Computed Fermi velocities across crystals of space group R-3m

Calculations with PBEsol in GPAW 26.7.0 give the Fermi velocities of 11 crystals of space group R-3m, collected in the table below. The structures themselves come from an earlier relaxation with PBE. Mean atomic mass comes straight from the formula rather than from the calculations.

| crystal | mean Fermi velocity (×10⁵ m/s) | mean atomic mass (u) |
|---|---|---|
| VCdN2 | 2.01 | 47.8 |
| CrPdO2 | 2.77 | 47.6 |
| CuRh | 3.26 | 83.2 |
| NiAg | 3.28 | 83.3 |
| Mn2TeS | 4.07 | 67.4 |
| CoPdO2 | 4.12 | 49.3 |
| AlAgTe2 | 5.25 | 97.5 |
| AlCuTe2 | 5.63 | 86.4 |
| Cd2AsCl | 5.68 | 83.8 |
| Cd2AsBr | 5.82 | 94.9 |
| Cd2AsI | 5.83 | 106.7 |

Looking at Fermi velocity alone, Cd2AsI leads with 5.83 ×10⁵ m/s, and VCdN2 trails with 2.01 ×10⁵ m/s. By and large, the higher the Fermi velocity, the higher the mean atomic mass. CoPdO2 and CuRh go against this tendency. CoPdO2 has the higher Fermi velocity (4.12 ×10⁵ m/s against 3.26 ×10⁵ m/s), yet its mean atomic mass is lower than that of CuRh: 49.3 u compared with 83.2 u. The 3 crystals that contain arsenic have a mean Fermi velocity of 5.78 ×10⁵ m/s, the others one of 3.80 ×10⁵ m/s. The Fermi velocity climbs steadily along Cd2AsCl 5.68 ×10⁵ m/s, Cd2AsBr 5.82 ×10⁵ m/s, Cd2AsI 5.83 ×10⁵ m/s, where one element is swapped for the next one down its group.